**Calculated volume per atom and density of crystals of space group Pm that contain arsenic**

The following table lists 17 crystals of space group Pm that contain arsenic together with their volume per atom and density, values that were obtained from PBEsol calculations carried out in Quantum ESPRESSO. The mean atomic mass listed in the table is not a result of the calculations but follows directly from the chemical formula.

<table>
<tr><th>crystal</th><th>volume per atom (Å³)</th><th>mean atomic mass (u)</th><th>density (g/cm³)</th></tr>
<tr><td>AlGaIn2SbAs3</td><td>26.760</td><td>84.11</td><td>5.22</td></tr>
<tr><td>SbAs3</td><td>23.344</td><td>86.63</td><td>6.16</td></tr>
<tr><td>Ca12As3PN4</td><td>20.727</td><td>39.64</td><td>3.18</td></tr>
<tr><td>Ga2In2SbAsP2</td><td>25.288</td><td>78.46</td><td>5.15</td></tr>
<tr><td>CsRb3As4O8</td><td>20.356</td><td>51.06</td><td>4.17</td></tr>
<tr><td>In4As3P</td><td>27.465</td><td>89.38</td><td>5.40</td></tr>
<tr><td>Al3GaAs3P</td><td>22.184</td><td>50.80</td><td>3.80</td></tr>
<tr><td>Al2Ga2SbAs3</td><td>24.183</td><td>67.49</td><td>4.63</td></tr>
<tr><td>Al4As3P</td><td>22.244</td><td>45.46</td><td>3.39</td></tr>
<tr><td>AlGa2InAs2P2</td><td>22.660</td><td>61.63</td><td>4.52</td></tr>
<tr><td>AlIn5As5N</td><td>24.483</td><td>82.47</td><td>5.59</td></tr>
<tr><td>MgZnCd2As2I2</td><td>31.307</td><td>89.77</td><td>4.76</td></tr>
<tr><td>AlGa2InAsP3</td><td>22.060</td><td>56.14</td><td>4.23</td></tr>
<tr><td>AlGaAsP</td><td>21.491</td><td>50.65</td><td>3.91</td></tr>
<tr><td>Ga2InBAs4</td><td>21.462</td><td>70.60</td><td>5.46</td></tr>
<tr><td>Al3InAs4</td><td>24.088</td><td>61.93</td><td>4.27</td></tr>
<tr><td>In4Sb2AsP</td><td>30.506</td><td>101.09</td><td>5.50</td></tr>
</table>

The highest density in the table is found for SbAs3, namely 6.16 g/cm³, and the lowest for Ca12As3PN4, namely 3.18 g/cm³. In most cases, a crystal whose mean atomic mass is higher than that of another also has the higher density of the two, though some pairs depart from this pattern. MgZnCd2As2I2 runs against this tendency: its mean atomic mass of 89.77 u is higher than that of AlIn5As5N (82.47 u), yet its density, 4.76 g/cm³, is lower than the 5.59 g/cm³ found for AlIn5As5N. Although the atoms of MgZnCd2As2I2 are heavier, it is the less dense of the two, because they take up more room, with a volume per atom of 31.307 Å³ against 24.483 Å³ for AlIn5As5N. Likewise, AlGaIn2SbAs3 has a higher mean atomic mass than Ga2InBAs4, with 84.11 u as opposed to 70.60 u, but its density is lower: 5.22 g/cm³ for AlGaIn2SbAs3 and 5.46 g/cm³ for Ga2InBAs4. The atoms of AlGaIn2SbAs3 are heavier than those of Ga2InBAs4, yet AlGaIn2SbAs3 is the less dense of the two. The explanation lies in the volume per atom, which amounts to 26.760 Å³ in AlGaIn2SbAs3 as against 21.462 Å³ in Ga2InBAs4. Averaging the density separately gives 5.33 g/cm³ for the 5 crystals that contain antimony and 4.39 g/cm³ for the rest of the table.